All gap between filled and empty levels, defect formation energy and maximum atomic spin moment values for the 18 point defects in crystals that contain oxygen below were calculated in VASP at the r2SCAN level.

```
crystal,crystal structure,defect,gap between filled and empty levels (eV),defect formation energy (eV),max. spin moment of an atom (μB)
MgZn2O3,Cm,"Mg vacancy (site 1 of 2), cell of 35 atoms",0.00,8.86,0.29
Li2TaNbO6,R3,"Li vacancy (site 1 of 2), cell of 39 atoms",0.00,5.61,0.14
Ba3MgTaNbO9,P3m1,"Ba vacancy (site 3 of 3), cell of 29 atoms",0.00,9.77,0.35
BiFeO3,R3c,"Bi vacancy, cell of 29 atoms",0.00,5.25,3.95
GaInCu2O4,C2/m,"Cu vacancy, cell of 31 atoms",0.00,1.18,0.16
K6Si2O7,P2_1/c,"K vacancy (site 2 of 3), cell of 29 atoms",0.00,3.61,0.14
LuScB2O6,R-3,"Lu vacancy, cell of 39 atoms",0.00,15.57,0.30
MgCr2O4,I4_1/amd,"Mg vacancy, cell of 27 atoms",0.00,7.08,2.78
NaCNO,R3m,"N vacancy, cell of 51 atoms",0.00,3.62,0.35
Na2Cu2TeO6,C2/m,"Cu vacancy, cell of 32 atoms",0.00,2.64,0.65
ZnAl4CdO8,F-43m,"Al vacancy, cell of 27 atoms",0.00,12.07,0.48
TiO2,I4_1/amd,"O vacancy, cell of 29 atoms",0.00,5.49,0.01
Mg2ZnCdO4,Cm,"Zn vacancy (site 1 of 2), cell of 31 atoms",0.00,5.14,0.31
GeBi2O5,Cmc2_1,"Bi vacancy, cell of 31 atoms",0.28,7.28,0.13
Ba2BiSbCl2O4,Amm2,"Bi-on-Ba antisite (site 2 of 2), cell of 30 atoms",0.59,6.28,0.32
HfVO4,Pmn2_1,"Hf-on-V antisite, cell of 24 atoms",0.66,-3.48,1.03
Na2SeO4,Fddd,"Se-on-Na antisite, cell of 28 atoms",1.14,5.93,0.52
MgZnO2,R-3m,"F interstitial, cell of 29 atoms",1.92,1.74,0.45
```

Across these entries, the gap between filled and empty levels does not follow the defect formation energy in any recognizable way. Of all the crystals in the table, the Lu vacancy in LuScB2O6 shows the highest defect formation energy (15.57 eV) and the Hf-on-V antisite in HfVO4 the lowest (−3.48 eV).

All defects considered here are neutral, with energies given for atoms exchanged with the pure elements.